# Crystals that contain nickel: density, net spin moment per atom, formation energy and degree of spin polarisation near the Fermi level

The table lists the density, net spin moment per atom, formation energy and degree of spin polarisation near the Fermi level of 6 crystals that contain nickel. All values were calculated with r2SCAN in the unnamed plane-wave code.

```
crystal    structure  density (g/cm³)  net moment per atom (μB)  formation energy (eV/atom)  degree of spin polarisation (%)
Co3Ni3Pd         R3m            9.581                      1.16                      0.0625                             71.2
Fe2Co3Ni3       P4mm            8.843                      1.64                     -0.0808                             55.4
NiRuGe        P4/nmm            9.796                      0.55                     -0.1333                             46.2
Mn2Ni3Pt3       P4mm           13.683                      1.34                     -0.3751                             25.9
Al2Ni5Pd      I4/mmm            8.105                      0.22                     -0.4202                             63.7
NiCuO2          R-3m            6.207                      0.25                     -0.9381                            100.0
```

- The degree of spin polarisation near the Fermi level of NiCuO2 is the highest in this set, at 100.0 %. At the other end, Mn2Ni3Pt3 has a degree of spin polarisation near the Fermi level of 25.9 %.
- In this table, the density mostly falls as the degree of spin polarisation near the Fermi level rises. A few crystals may depart from this.
- The trend does not hold for Co3Ni3Pd and Fe2Co3Ni3. Co3Ni3Pd has a higher degree of spin polarisation near the Fermi level than Fe2Co3Ni3 (71.2 % and 55.4 %). Its density of 9.581 g/cm³ is still higher than the 8.843 g/cm³ of Fe2Co3Ni3.